### Calculated band gaps of crystals that contain chlorine

In the table that follows, 9 crystals that contain chlorine are listed together with their band gaps. These values were not measured but calculated, with r2SCAN+D4 in VASP. The crystal structures had been relaxed beforehand with PBE+D3(BJ). No calculation was needed for the mean atomic mass, which was obtained from the formula of each crystal.

| crystal | mean atomic mass (u) | band gap (eV) |
|---|---|---|
| AlAuNCl (R3m) | 68 | 0.00 |
| CuCl2 (P4/mmm) | 45 | 0.00 |
| AlAgNCl (R3m) | 46 | 0.00 |
| GaCuCl4 (Cmmm) | 46 | 0.37 |
| CuAuICl (Pmm2) | 106 | 0.48 |
| Br2Cl3F3 (Cm) | 40 | 1.78 |
| BiSCl (Pnma) | 92 | 2.08 |
| AsPN2Cl4 (Cm) | 34 | 3.31 |
| BiClO (Pnma) | 87 | 3.48 |

The values of the mean atomic mass were scattered without a clear pattern when set against the band gap.